The table lists 8 point defects in crystals that contain hafnium. For each one it gives the gap between filled and empty levels, defect formation energy and outward shift of the neighbours. All values were calculated with rVV10 in the unnamed code.

| crystal | crystal structure | defect | gap between filled and empty levels (eV) | defect formation energy (eV) | mean outward shift of neighbours (Å) |
|---|---|---|---|---|---|
| ThCa2HfBr12 | Pmm2 | Br vacancy (site 1 of 8), cell of 31 atoms | 0.000 | 2.6 | 0.24 |
| Hf5Se9S | P3m1 | Se vacancy (site 5 of 9), cell of 44 atoms | 0.000 | 3.5 | 0.33 |
| HfIn2Se3 | P2_1/m | Hf vacancy, cell of 47 atoms | 0.000 | 4.0 | 0.27 |
| HfPtSn2S8 | P3m1 | Sn-on-S antisite (site 7 of 8), cell of 36 atoms | 0.024 | 1.3 | 0.13 |
| Hf2SnSe3S3 | P3m1 | Se-on-S antisite (site 1 of 3), cell of 63 atoms | 0.188 | 0.6 | 0.04 |
| Hf2PtS6 | P-3m1 | Pt vacancy, cell of 35 atoms | 0.315 | 3.7 | -0.16 |
| Zr2Hf3SeS9 | Cm | Hf vacancy (next to 5 S and 1 Se), cell of 29 atoms | 0.976 | 6.5 | 0.00 |
| ZrHf3S8 | C2/m | Hf vacancy (site 2 of 2), cell of 23 atoms | 1.042 | 6.8 | 0.04 |

As a rule, a larger gap between filled and empty levels comes with a smaller outward shift of the neighbours. There may be exceptions. Not all crystals follow it. The Hf vacancy in ZrHf3S8 has a larger gap between filled and empty levels than the Pt vacancy in Hf2PtS6, 1.042 eV versus 0.315 eV. Its outward shift of the neighbours, however, is larger: 0.04 Å versus -0.16 Å.